**Data set on films with (100) faces, with density of states near the Fermi level and work function**

The values below were calculated, not measured. They cover density of states near the Fermi level and work function for 8 films with (100) faces and were obtained with optB88-vdW in SIESTA 5.4.2. Before these calculations, the structures had been relaxed with r2SCAN.

| crystal | crystal structure | film | DOS within 0.2 eV of the Fermi level (states/eV per atom) | work function (eV) |
|---|---|---|---|---|
| PtSi(100) | Pnma | 11.2 Å | 0.263 | 5.0 |
| RuC2(100) | Pmmn | 6.4 Å | 0.669 | 4.7 |
| CoIrSiGe(100) | P2_1 | 9.2 Å | 0.779 | 4.6 |
| InNiPdSb(100) | Pmn2_1 | 7.3 Å | 0.444 | 4.5 |
| YPd2Ge2(100) | I4/mmm | 8.4 Å | 0.605 | 4.2 |
| AlWMo(100) | I4mm | 8.1 Å | 0.799 | 3.9 |
| SrPd2Ge2(100) | I4/mmm | 6.6 Å | 0.462 | 3.4 |
| Lu2InPd2(100) | P4/mbm | 11.4 Å | 0.568 | 3.2 |

In density of states near the Fermi level, the table spanned 0.263 states/eV per atom (PtSi(100)) to 0.799 states/eV per atom (AlWMo(100)). The data gave no sign of a clear link between work function and density of states near the Fermi level.